Crystals of space group R-3m: density and Fermi velocity

Below are density and Fermi velocity of 11 crystals of space group R-3m. All values come from vdW-DF-cx calculations in SIESTA 5.4.2.

```
crystal,density (g/cm³),mean Fermi velocity (×10⁵ m/s)
AuPd,15.715,5.32
PdIrO2,10.965,3.01
ZnPd,10.082,8.11
HgPbTe2,8.943,6.05
ZnCu,8.587,11.54
BiTe,8.463,11.70
PdRhO2,8.369,4.84
TaS2,7.188,5.26
ZnCdTe2,7.022,5.32
Ga2TeS,5.696,9.09
Ca2N,2.264,4.88
```

In this set, the density does not follow the Fermi velocity in any clear way. Similar Fermi velocity does not mean similar density: AuPd and TaS2 have 5.32 ×10⁵ m/s and 5.26 ×10⁵ m/s, but 15.715 g/cm³ and 7.188 g/cm³.